Below are 7 crystals with the Heusler structure. Their density, lattice parameter a and density of states near the Fermi level come from calculations with PBEsol in VASP 6.6.1.

| crystal | density (g/cm³) | a (Å) | DOS within 0.2 eV of the Fermi level (states/eV per atom) |
|---|---|---|---|
| MnMo2Si | 8.45 | 6.0008 | 1.0 |
| Zn2NiAu | 11.90 | 5.9979 | 0.4 |
| VFe2Si | 7.37 | 5.5603 | 0.9 |
| Mg2AgAu | 8.45 | 6.5251 | 0.3 |
| TiGaFe2 | 8.01 | 5.7506 | 0.9 |
| InCuAu2 | 14.30 | 6.4295 | 0.3 |
| AlFeCo2 | 7.50 | 5.6236 | 0.3 |

There is a trend in the table. Crystals with a higher density tend to have a larger lattice parameter a. Compare Zn2NiAu with Mg2AgAu. The density is higher for Zn2NiAu (11.90 g/cm³) than for Mg2AgAu (8.45 g/cm³). But the lattice parameter a of Zn2NiAu (5.9979 Å) is smaller than that of Mg2AgAu (6.5251 Å). Of the crystals in the table, 3 contain iron. On average, their lattice parameter a is 5.6448 Å. For the remaining ones it is 6.2383 Å. The lattice parameter a is largest for Mg2AgAu, at 6.5251 Å. It is smallest for VFe2Si, at 5.5603 Å.